### The maximum atomic spin moment and density of states near the Fermi level of manganese-doped crystals

Below are the maximum atomic spin moment and density of states near the Fermi level of 13 manganese-doped crystals. All values come from calculations with r2SCAN in the unnamed code. All crystal structures had first been relaxed with PBE, and the calculations start from these.

```
crystal,crystal structure,defect,max. spin moment of an atom (μB),DOS within 0.4 eV of the Fermi level (states/eV per atom)
SiGe6C,P3m1,"Mn-doped, cell of 32 atoms",3.5,0.129
TaNb2P3,P-6m2,"Mn-doped, cell of 24 atoms",3.0,0.281
ZnCuO2,P-4m2,"Mn-doped, cell of 32 atoms",1.6,0.284
Mg6InAg,P4/mmm,"Mn-doped, cell of 32 atoms",4.2,0.388
Al4Co3Ni,Im-3m,"Mn-doped, cell of 32 atoms",3.0,0.406
TiNbSiGe,Cm,"Mn-doped, cell of 32 atoms",3.3,0.445
CrMo3N4,P-6m2,"Mn-doped, cell of 32 atoms",3.3,0.481
NbCrW2P2,P4mm,"Mn-doped, cell of 24 atoms",2.3,0.488
TaRe,Cmmm,"Mn-doped, cell of 32 atoms",3.2,0.507
TiSi,Cmmm,"Mn-doped, cell of 32 atoms",3.1,0.572
Fe,bcc,"Mn-doped, cell of 32 atoms",3.1,0.738
TaFe2,P6_3/mmc,"Mn-doped, cell of 36 atoms",3.5,0.811
NiRu3,P-6m2,"Mn-doped, +1% biaxial strain in the (0001) plane, cell of 36 atoms",3.5,0.966
```

Sorting the crystals by maximum atomic spin moment leaves the density of states near the Fermi level without any clear order, so the two appear unrelated in this set. Of the crystals in the table, Mn-doped Mg6InAg has the largest maximum atomic spin moment (4.2 μB) and Mn-doped ZnCuO2 has the smallest maximum atomic spin moment (1.6 μB).